Calculated Fermi velocities for 7 crystals that contain germanium are tabulated here. Method: MS2, program: VASP 6.6.1. Before these runs, all structures were relaxed using PBE. The mean atomic mass is not a calculated result. It follows from the formula.

| crystal | mean atomic mass (u) | mean Fermi velocity (×10⁵ m/s) |
|---|---|---|
| PtGe (wurtzite) | 133.9 | 8.871 |
| PtGe (NiAs type) | 133.9 | 7.878 |
| PtGe (zinc blende) | 133.9 | 9.218 |
| CoIrSiGe (Pmm2) | 88.0 | 4.172 |
| CoPdSiGe (Pmm2) | 66.5 | 3.872 |
| CoRuSiGe (P4mm) | 65.2 | 2.957 |
| CoNiSiGe (Pmm2) | 54.6 | 3.499 |

The Fermi velocity and the mean atomic mass tend to rise together, with some exceptions. Not every pair follows this. For CoNiSiGe the Fermi velocity is 3.499 ×10⁵ m/s, for CoRuSiGe it is 2.957 ×10⁵ m/s, yet the mean atomic mass of CoNiSiGe, at 54.6 u, is lower than the 65.2 u of CoRuSiGe. The Fermi velocity spans 2.957 ×10⁵ m/s (CoRuSiGe) to 9.218 ×10⁵ m/s (PtGe (zinc blende)).

Caveat: the calculations say nothing on whether all these crystals can be made, and some are paper crystals only.